### Minimum direct gaps for a set of crystals that contain gallium

The table below gives the minimum direct gaps of 14 crystals that contain gallium, calculated with HSEsol in VASP. For the structures themselves, I relied on an earlier relaxation with PBE+D3(BJ). I should add that the mean atomic mass comes from the formula, not from the calculations.

| crystal | structure | minimum direct gap (eV) | mean atomic mass (u) |
|---|---|---|---|
| AlGa2B3N6 | P-6 | 3.8 | 23.57 |
| ScGaS3 | P3m1 | 2.3 | 42.17 |
| GaCuCl4 | C2/m | 2.3 | 45.84 |
| Ga2SeS | P-3m1 | 2.0 | 62.62 |
| GaSe | P6_3/mmc | 1.6 | 74.35 |
| GaSe | P-6m2 | 1.6 | 74.35 |
| GaCuBr4 | C2/m | 1.8 | 75.48 |
| Ga2In2Se3S | P3m1 | 1.3 | 79.76 |
| Ga4TeSe3 | P2/m | 1.2 | 80.43 |
| GaIn3Se3S | Cm | 1.2 | 85.39 |
| GaIn3Se3S | P3m1 | 1.1 | 85.39 |
| GaTe | P-6m2 | 1.0 | 98.66 |
| GaInTe2 | P6_3mc | 0.7 | 109.94 |
| GaInTe2 | R3m | 0.6 | 109.94 |

Of the crystals in the table, AlGa2B3N6 has the largest minimum direct gap, at 3.8 eV, and GaInTe2 (R3m) has the smallest minimum direct gap, at 0.6 eV. The mean atomic mass and the minimum direct gap tend to move in opposite directions: crystals with a higher mean atomic mass mostly show a smaller minimum direct gap. An exception can be seen in GaCuBr4, whose mean atomic mass (75.48 u) is higher than that of GaSe (P6_3/mmc) (74.35 u), while its minimum direct gap (1.8 eV) is larger than that of GaSe (P6_3/mmc) (1.6 eV). The mean minimum direct gap is 0.9 eV for the 4 crystals that contain tellurium, against 1.9 eV for the rest.